Point defects in crystals that contain tin: change in volume per atom and distance to the site's neighbours

This memo reports change in volume per atom and distance to the site's neighbours for 18 point defects in crystals that contain tin. All values come from r2SCAN calculations in the unnamed code.

| crystal | crystal structure | defect | change in volume (%) | mean distance to neighbours (Å) |
|---|---|---|---|---|
| ZrPdSn | half-Heusler | P-doped, cell of 24 atoms | -1.8 | 2.651 |
| AuSn | NiAs type | 4.17% Si | -1.2 | 2.642 |
| Ca2SnO4 | Pbam | Ga-doped, cell of 56 atoms | -0.8 | 2.061 |
| Ge2Sn2C | Cm | 12.5% In | -0.6 | 2.301 |
| SnTe | rock salt | 12.5% S | -0.3 | 3.113 |
| GeSn7 | P-43m | P-doped, cell of 32 atoms | 0.2 | 2.677 |
| Si7Sn5 | Cm | 4.76% As | 0.4 | 2.681 |
| Li7Sn2 | Cmmm | In-doped, cell of 36 atoms | 0.5 | 3.044 |
| Cu2ZnSnS4 | I-4 | Mn-doped, cell of 32 atoms | 0.6 | 2.397 |
| ZnIn2SnAs4 | I-42m | Au-doped, cell of 32 atoms | 0.7 | 2.527 |
| PtSn2 | fluorite | Pb-doped, cell of 24 atoms | 0.8 | 2.903 |
| ZnSnO3 | R-3 | Nb-doped, cell of 40 atoms | 0.8 | 2.020 |
| NaSnP | P6_3mc | Bi-doped, cell of 24 atoms | 1.7 | 2.677 |
| CdSiSnO5 | C2/c | Ga-doped, cell of 32 atoms | 1.8 | 1.833 |
| Si5Ge5SnC | Pm | In-doped, cell of 24 atoms | 2.3 | 2.537 |
| TaSnS2 | P6_3/mmc | I-doped, cell of 32 atoms | 2.6 | 2.784 |
| Al2Ga2SnO8 | C2/m | 2.5% Cl | 2.9 | 2.412 |
| CaSnO3 | R-3 | Se-doped, cell of 40 atoms | 3.5 | 2.598 |

The table shows no clear relation between the distance to the site's neighbours and the change in volume per atom. Se-doped CaSnO3 tops the table in change in volume per atom with 3.5 %. P-doped ZrPdSn sits at the bottom with -1.8 %. The distance to the site's neighbours hardly separates P-doped ZrPdSn (2.651 Å) from Bi-doped NaSnP (2.677 Å), while the change in volume per atom does: -1.8 % against 1.7 %.